**Young's modulus and minimum optical phonon frequency of crystals that contain iridium from calculation**

For 10 crystals that contain iridium, the Young's modulus and minimum optical phonon frequency given in the table were obtained from PBE calculations performed with the unnamed plane-wave code.

```
crystal     structure  Young's modulus (GPa)  min. optical phonon at Γ (cm⁻¹)
NiPd2IrGe2     P2_1/m                 115.52                            64.72
Co3IrSi4           R3                 252.35                           133.34
TiIr2RuO8        Pmmm                 262.80                          −135.91
CoIrSi2          P2_1                 223.08                           103.98
NiIrSi2        Pmc2_1                 207.21                           114.41
Ti2MnIr        P4/mmm                 260.18                           161.21
TaCo2Ir        P4/mmm                 386.37                           122.90
Mn6PtIr         P-6m2                 396.44                            48.06
TiAlIr2        P4/mmm                 275.74                            90.05
IrWO4          P2_1/c                 235.98                          −151.86
```

Within this table, the Young's modulus and the minimum optical phonon frequency show no clear relation to each other. The table gives phonon frequencies, and any entry with a negative sign should be read as an imaginary frequency. Such a frequency shows that the structure, as given, is not stable.